### Gap between filled and empty levels, maximum atomic spin moment, change in volume per atom and distance to the site's neighbours across a set of point defects in crystals that contain sulfur

The table covers 8 point defects in crystals that contain sulfur. For each one it lists the gap between filled and empty levels, maximum atomic spin moment, change in volume per atom and distance to the site's neighbours, as calculated in GPAW 26.7.0 with PBE.

```
crystal	crystal structure	defect	gap between filled and empty levels (eV)	max. spin moment of an atom (μB)	change in volume (%)	mean distance to neighbours (Å)
MnS	R-3m	Bi-doped, cell of 28 atoms	0.00	4.057	3.271	2.77
Rb2MnS2	Ibam	12.5% Ba	0.00	4.003	-2.678	3.47
HfSnS4	I-4	Mo-doped, cell of 30 atoms	0.10	1.305	-0.780	2.29
In2CS	R3m	Ti-doped, cell of 28 atoms	0.00	0.543	-1.161	1.94
LiInS2	I-42d	25% Sb	0.09	0.285	8.998	2.83
S	P3_121	Bi-doped, cell of 27 atoms	0.71	0.270	2.558	2.56
Li2S	Immm	P-doped, +3.6% biaxial strain in the (110) plane, cell of 48 atoms	0.34	0.246	-0.286	2.57
Ga2In2SeS3	Pm	Pb-doped, cell of 32 atoms	0.11	0.150	-0.549	2.79
```

Here maximum atomic spin moment and gap between filled and empty levels tend to go in opposite directions: where the maximum atomic spin moment is larger, the gap between filled and empty levels is mostly smaller. Bi-doped S and Pb-doped Ga2In2SeS3 run against this: Bi-doped S has the larger maximum atomic spin moment (0.270 μB against 0.150 μB), yet its gap between filled and empty levels is larger (0.71 eV against 0.11 eV).